**Mean nearest-neighbour distance, surface energy and work function of films that contain germanium**

Below are 7 films that contain germanium with their mean nearest-neighbour distance, surface energy and work function. Each value was calculated in GPAW with PBE.

```
crystal         crystal structure    film  mean nearest-neighbour distance (Å)  surface energy (J/m²)  work function (eV)
Ni2SiGe(100)               Pmn2_1  10.2 Å                               2.3006                  1.589                4.68
CoNiSiGe(010)              Pmn2_1  16.0 Å                               2.3184                  2.071                4.68
CoNiGe2(100)               Pmn2_1   5.1 Å                               2.3226                  1.556                4.59
NiSiGe(110)          half-Heusler   7.9 Å                               2.3813                  0.875                4.66
Re2SiGe(100)                 P2_1  14.6 Å                               2.4723                  1.855                4.50
VWSi2Ge2(010)                Cmmm  12.0 Å                               2.5778                  1.650                4.45
TaWSi2Ge2(100)               C2/m  16.4 Å                               2.6578                  1.715                4.26
```

As a rule of thumb, a larger mean nearest-neighbour distance comes with a smaller work function in this table. Some crystals do not follow it. One exception is NiSiGe(110). It has a larger mean nearest-neighbour distance than CoNiGe2(100) (2.3813 Å against 2.3226 Å), but its work function is larger (4.66 eV against 4.59 eV). Mean work function: 4.65 eV for the 4 crystals that contain nickel, 4.40 eV for the others.